Minimum direct gap and ionisation energy for a set of films that contain magnesium

This section reports the minimum direct gap and ionisation energy of 9 films that contain magnesium. The values were computed at the HSE06@PBE level using GPAW 26.7.0. Structural relaxation preceded these calculations and was done with r2SCAN.

| crystal | crystal structure | film | minimum direct gap (eV) | ionisation energy (eV) |
|---|---|---|---|---|
| SrMgSe2(110) | P4/mmm | 8.9 Å | 1.80 | 5.098 |
| MgCdS2(11-20) | R-3m | 7.6 Å | 1.85 | 5.870 |
| MgSnAs2(110) | I-42d | 4.3 Å | 1.96 | 5.840 |
| MgCdHgTe3(010) | Imm2 | 6.9 Å | 2.03 | 5.659 |
| LiMgAs(110) | half-Heusler | 4.4 Å | 2.33 | 4.936 |
| MgInBr3(001) | Pnma | 22.7 Å | 2.96 | 6.148 |
| Ba2MgSO6(110) | Fm-3m | 11.0 Å | 3.00 | 6.221 |
| MgCdSeS(11-20) | P3m1 | 4.2 Å | 3.71 | 7.018 |
| MgHf2O5(001) | Cmcm | 5.2 Å | 5.23 | 6.693 |

The ionisation energy ranges from 4.936 eV for LiMgAs(110) to 7.018 eV for MgCdSeS(11-20). The table shows a tendency for the minimum direct gap to grow as the ionisation energy grows. The tendency does not hold for MgCdS2(11-20) and LiMgAs(110). Of the two, MgCdS2(11-20) has the higher ionisation energy, at 5.870 eV compared with 4.936 eV. Its minimum direct gap, however, is smaller: 1.85 eV compared with 2.33 eV. A mean ionisation energy of 6.370 eV is found for the 3 crystals that contain sulfur. The rest of the table gives a mean of 5.729 eV.